### Computed lattice parameter a, minimum optical phonon frequency and band gap for a set of crystals of space group I-42m that contain nitrogen

The table below gives the lattice parameter a, minimum optical phonon frequency and band gap for 7 crystals of space group I-42m that contain nitrogen. All values were obtained from r2SCAN calculations carried out in the unnamed code.

| crystal | a (Å) | min. optical phonon at Γ (cm⁻¹) | band gap (eV) |
|---|---|---|---|
| BeAl2SiN4 | 4.22 | 384.53 | 4.0 |
| ZnGa2SiN4 | 4.47 | 187.54 | 3.0 |
| HfZnGa2N4 | 4.58 | 162.04 | 2.6 |
| Al4CN2O | 4.39 | 316.04 | 2.5 |
| ZnGa2GeN4 | 4.52 | 180.94 | 2.1 |
| Ga4CN2O | 4.52 | 170.16 | 2.0 |
| ZnGa2SnN4 | 4.61 | 165.35 | 1.1 |

For the majority of entries, a crystal whose minimum optical phonon frequency is higher than that of another has a smaller lattice parameter a. For ZnGa2SnN4 and HfZnGa2N4 the trend is reversed: ZnGa2SnN4 has the higher minimum optical phonon frequency of the two (165.35 cm⁻¹ against 162.04 cm⁻¹), while its lattice parameter a is larger (4.61 Å against 4.58 Å). The 4 crystals that contain zinc have a mean lattice parameter a of 4.54 Å, compared with 4.38 Å for the remaining crystals.